The table below lists the ionisation energy and minimum direct gap of 9 films that contain oxygen, as I calculated them with HSE06@PBE in GPAW 26.7.0. The structures used here were relaxed beforehand with PBEsol.

```
crystal,crystal structure,film,ionisation energy (eV),minimum direct gap (eV)
ZnO(10-10),wurtzite,8.4 Å,7.3,2.680
MgO(110),rock salt,4.5 Å,5.7,2.894
Y2O3(0001),R-3c,5.0 Å,4.5,3.863
LaAgO2(11-20),R-3m,3.8 Å,5.6,4.187
LuYO3(11-20),P3m1,7.2 Å,5.8,4.517
HfO2(001),Pbca,15.1 Å,8.4,5.117
YNbO4(001),P2/c,10.5 Å,8.4,5.709
Li4SiGeO6(010),Cm,9.5 Å,7.3,6.035
SiO2(100),P2_1,8.7 Å,9.6,7.178
```

As a rule, the ionisation energy and the minimum direct gap rise together in this table, though not in every case. One deviation concerns ZnO(10-10) and LaAgO2(11-20): with 7.3 eV against 5.6 eV, ZnO(10-10) has the higher ionisation energy, yet its minimum direct gap, 2.680 eV, is smaller than the 4.187 eV of LaAgO2(11-20). In this table the largest minimum direct gap belongs to SiO2(100), with 7.178 eV, and the smallest minimum direct gap to ZnO(10-10), with 2.680 eV.